Crystals of space group Pmmn that contain silver, calculated density and mean nearest-neighbour distance

Listed are 6 crystals of space group Pmmn that contain silver with their density and mean nearest-neighbour distance, as calculated with PBE in SIESTA. The mean atomic mass is not a calculated result but follows from the formula.

| crystal | density (g/cm³) | mean atomic mass (u) | mean nearest-neighbour distance (Å) |
|---|---|---|---|
| AlAg | 6.619 | 67.4 | 2.741 |
| Ag2BrF | 6.413 | 78.7 | 2.557 |
| NiAg2Sn | 9.543 | 98.3 | 2.765 |
| Ag3Sn | 9.368 | 110.6 | 2.984 |
| AgPt | 15.152 | 151.5 | 2.805 |
| AgAu3 | 15.831 | 174.7 | 2.938 |

Of the crystals listed, AgAu3 has the highest density (15.831 g/cm³) and Ag2BrF the lowest density (6.413 g/cm³). Where the density is higher, the mean atomic mass is mostly higher as well. Against this tendency, AlAg has a higher density than Ag2BrF (6.619 g/cm³ against 6.413 g/cm³) and still a lower mean atomic mass (67.4 u against 78.7 u). Although its atoms are heavier, Ag2BrF is the less dense of the two because they take up more room, 20.4 Å³ per atom against 16.9 Å³ for AlAg. With PBE, volumes usually come out slightly large and densities correspondingly slightly low.